The following table gives calculated values of band gaps for 8 crystals that contain bromine. The calculations were carried out in ABINIT at the LDA level. The geometries entering the calculations had been obtained earlier by relaxation with r2SCAN+D3(BJ). Unlike the other columns, the mean atomic mass was not calculated but derived from the formula of each crystal.

\begin{tabular}{lrr}
\hline
crystal & mean atomic mass (u) & band gap (eV) \\
\hline
HgBr (I4/mmm) & 140.25 & 1.706 \\
SrPbBr4 (P4/nmm) & 102.41 & 2.381 \\
HfBr4 (P2/c) & 99.62 & 3.005 \\
ZrHfBr8 (P2) & 90.89 & 2.696 \\
ZrBr4 (P2/c) & 82.17 & 2.673 \\
SiBr4 (P2\_1/c) & 69.54 & 3.806 \\
PBr3 (P6\_3) & 67.67 & 2.852 \\
HBr (Cmc2\_1) & 40.46 & 4.242 \\
\hline
\end{tabular}

At the upper end of the band gap values stands HBr with 4.242 eV, and at the lower end stands HgBr with 1.706 eV. A general tendency emerges from the data, in that a lower mean atomic mass is usually found in crystals with a larger band gap. Not all crystals follow the trend, as HfBr4 and ZrBr4 show. The band gap is larger for HfBr4 (3.005 eV versus 2.673 eV), but the mean atomic mass of HfBr4, 99.62 u, is higher than that of ZrBr4, 82.17 u.

Measured band gaps are usually larger than those calculated with LDA.